## Calculated band gaps of crystals that contain oxygen

For 16 crystals that contain oxygen, CP2K 2026.2 calculations at the PBEsol level give the band gaps shown below. The structures used here were relaxed with r2SCAN in advance. Mean atomic mass comes from the formula, not from the calculations.

\begin{tabular}{lrr}
\hline
crystal & band gap (eV) & mean atomic mass (u) \\
\hline
NaSrCO3F (P-6m2) & 3.490 & 27 \\
Y2O3 (P-42\_1c) & 3.367 & 45 \\
HfZn2SiO6 (P2\_1/c) & 3.228 & 43 \\
Zr2HfTiO8 (Amm2) & 2.753 & 45 \\
Ca2ZrTiO6 (P4/mmm) & 2.335 & 32 \\
Ta2O5 (Cmmm) & 2.103 & 63 \\
ZrTiPb2O6 (I4mm) & 2.064 & 65 \\
Mg2ScTaO6 (P4/mmm) & 0.854 & 37 \\
Zr4S5O3 (Pm) & 0.717 & 48 \\
Sr2NiTeO6 (I4/m) & 0.311 & 46 \\
LaTiAl2O6 (P-3m1) & 0.000 & 34 \\
NaLaNb2O6 (P4/mmm) & 0.000 & 44 \\
HfNbPb2O6 (Fm-3m) & 0.000 & 78 \\
CrReO6 (P4/mmm) & 0.000 & 42 \\
Sr2Ti2Sb2OF2 (I4/mmm) & 0.000 & 63 \\
MgNi2O4 (spinel) & 0.000 & 29 \\
\hline
\end{tabular}

Mean atomic mass and band gap are not clearly related in these data.